### Density and volume per atom for crystals that contain palladium

The table lists density and volume per atom for 11 crystals that contain palladium, calculated with SevenNet-l3i5 in SevenNet. The mean atomic mass is derived from the formula alone.

| crystal | structure | density (g/cm³) | mean atomic mass (u) | volume per atom (Å³) |
|---|---|---|---|---|
| AgAu3Pd2 | C2/m | 14.7 | 151.9 | 17.19 |
| AuPd | P4/nmm | 15.1 | 151.7 | 16.74 |
| NiPdPt4Ge3 | Pm | 13.9 | 129.3 | 15.40 |
| NiAu2PdSn4 | P-3m1 | 10.1 | 129.2 | 21.21 |
| Pd4GeSn | P-6m2 | 10.4 | 102.8 | 16.40 |
| NiPd2IrGe2 | P-4m2 | 11.2 | 101.5 | 15.01 |
| AlPd6BBi | P-6 | 10.7 | 98.4 | 15.25 |
| Pd6SiGe2 | P-62m | 9.9 | 90.2 | 15.12 |
| CoNiPd2 | Pmm2 | 10.3 | 82.6 | 13.28 |
| FeCoNiPd | Pmmm | 9.5 | 70.0 | 12.29 |
| Mn2Ni3Pd3N2 | P4mm | 8.4 | 63.3 | 12.52 |

The volume per atom is largest for NiAu2PdSn4, at 21.21 Å³, and smallest for FeCoNiPd, at 12.29 Å³. By and large, the crystals with the larger volume per atom are also those with the higher mean atomic mass. Against this tendency, the volume per atom of NiAu2PdSn4 exceeds that of AuPd (21.21 Å³ against 16.74 Å³), while its mean atomic mass is lower: 129.2 u against 151.7 u. Averaged over the 3 crystals that contain gold, the volume per atom is 18.38 Å³. Over the remaining crystals it is 14.41 Å³. For NiPdPt4Ge3 and Pd6SiGe2, volume per atom is nearly equal (15.40 Å³ against 15.12 Å³), while mean atomic mass differs clearly (129.3 u against 90.2 u).